FLEUR was used to calculate band gaps at the PW91 level for 15 crystals that contain gallium, and the table reports the values obtained. Structural relaxation was performed separately, with PBE. The mean atomic mass follows from the chemical formula and is therefore not an output of the calculations. Synthesizability is outside the scope of these calculations, and some of the crystals exist only on paper.

```
crystal      structure  mean atomic mass (u)  band gap (eV)
GaAlSb2          P-4m2                 85.06            0.3
CaGa2P2       P6_3/mmc                 48.29            0.2
YGa2N3           P-3m1                 45.06            1.1
GaNi2         P6_3/mmc                 62.37            0.0
Li3NbGa3O8        R-3m                 30.06            0.0
AlGaIn2S6           R3                 51.87            0.7
Hf2Ga           I4/mcm                142.23            0.0
GaInTe2           R-3m                109.94            0.0
LuGa3       Cu3Au type                 96.03            0.0
Ga2O3             C2/m                 37.49            2.0
GaAlP2           P-4m2                 39.66            1.6
GaInCu2O4        P-3m1                 46.95            0.3
AlGaO3             R3c                 28.94            3.7
ScGaO3             R3c                 32.54            3.6
GaInSbP            R3m                 84.32            0.0
```

Splitting the table into the 5 crystals that contain oxygen and the remainder gives mean band gaps of 1.9 eV and 0.4 eV, respectively. A higher mean atomic mass is mostly accompanied by a smaller band gap. Compare AlGaIn2S6 (mean atomic mass 51.87 u, band gap 0.7 eV) with Li3NbGa3O8 (mean atomic mass 30.06 u, band gap 0.0 eV). Here the crystal with the higher mean atomic mass has the larger band gap.